## Crystals that contain cobalt: transverse speed of sound and bulk modulus

Below are transverse speed of sound and bulk modulus of 9 crystals that contain cobalt. We calculated them with MACE at the MACE-MPA-0 level.

\begin{tabular}{lrrr}
\hline
crystal & structure & transverse speed of sound (km/s) & bulk modulus (GPa) \\
\hline
FeCo & CsCl type & 3.697 & 212.23 \\
Al3Co2Ir & P-3m1 & 3.500 & 205.14 \\
AlInCoRu & P4mm & 2.870 & 143.04 \\
Zr7Co6 & R-3m & 2.305 & 136.03 \\
Co3Pd3PtW & P-4m2 & 2.511 & 203.89 \\
CoCu & P4/nmm & 2.734 & 142.33 \\
CoCuRu & I4mm & 2.916 & 184.23 \\
FeCoNi2 & Pmma & 3.287 & 190.93 \\
Co2NiPd & P2\_1/m & 2.923 & 185.19 \\
\hline
\end{tabular}

The transverse speed of sound tends to follow the bulk modulus. Higher values of one mostly come with higher values of the other. Co3Pd3PtW breaks the pattern when set beside CoCuRu. Its bulk modulus is higher (203.89 GPa against 184.23 GPa). Its transverse speed of sound, however, is lower (2.511 km/s against 2.916 km/s). The bulk modulus of Al3Co2Ir (205.14 GPa) is close to that of Co3Pd3PtW (203.89 GPa). The transverse speed of sound, however, is 3.500 km/s for Al3Co2Ir and 2.511 km/s for Co3Pd3PtW.